Listed here are 7 films that contain gallium together with their electron affinity and ionisation energy. The values come from vdW-DF-cx calculations run in SIESTA. These calculations start from structures that had already been relaxed with PBEsol.

\begin{tabular}{lrrrr}
\hline
crystal & crystal structure & film & electron affinity (eV) & ionisation energy (eV) \\
\hline
Na2GaCoO4(010) & C2/m & 5.9 Å & 3.3 & 3.321 \\
CsGaSe3(010) & P2\_1/c & 6.4 Å & 2.0 & 4.110 \\
GaInSb2(11-20) & R3m & 8.9 Å & 3.8 & 4.508 \\
Ga4SbAs3(010) & Cm & 10.2 Å & 3.8 & 4.882 \\
GaInSbAs(11-20) & P3m1 & 6.5 Å & 4.2 & 4.963 \\
Al2Ga3SbAs4(11-20) & R3m & 4.1 Å & 3.5 & 5.199 \\
GaInS3(10-10) & R32 & 3.7 Å & 4.3 & 6.145 \\
\hline
\end{tabular}

Crystals with a higher ionisation energy tend to have a larger electron affinity as well. Compare Al2Ga3SbAs4(11-20) with GaInSb2(11-20): the ionisation energy is 5.199 eV for Al2Ga3SbAs4(11-20) and 4.508 eV for GaInSb2(11-20), so Al2Ga3SbAs4(11-20) has the higher ionisation energy. Its electron affinity, however, is smaller, 3.5 eV against 3.8 eV. Taking only the 3 crystals that contain indium, the electron affinity averages 4.1 eV. The remaining crystals average 3.1 eV.